**Worked example: density and volume per atom of elemental crystals**

For this exercise we take 11 elemental crystals and tabulate their density and volume per atom. Every value was calculated with LDA, using CP2K 2026.2.

```
crystal  structure  density (g/cm³)  volume per atom (Å³)
Bi            C2/m             10.9                  31.8
Pb            C2/m             10.3                  33.2
Bi            Cmmm              9.9                  35.2
Bi             P-1              8.9                  38.9
Sn             P-1              7.7                  25.6
Sn            Fddd              7.6                  25.9
Sb            R-3m              7.2                  28.2
Ge          P6/mmm              6.8                  17.8
Ga            C2/c              6.6                  17.4
Ga            Cmcm              6.6                  17.5
Ti          P6/mmm              5.0                  15.9
```

The volume per atom and the density broadly rise together: the crystals with a larger volume per atom are, for the most part, those with a higher density. This does not hold for every pair. Although the volume per atom of Bi (P-1) (38.9 Å³) is larger than that of Bi (C2/m) (31.8 Å³), the density of Bi (P-1) is lower: 8.9 g/cm³ against 10.9 g/cm³. Dividing the mean atomic mass, in u, by the volume per atom, in Å³, and multiplying by 1.6605 gives the density in g/cm³. The 3 crystals that contain bismuth have a mean density of 9.9 g/cm³, while the others average 7.2 g/cm³. The density is highest for Bi (C2/m) (10.9 g/cm³) and lowest for Ti (5.0 g/cm³).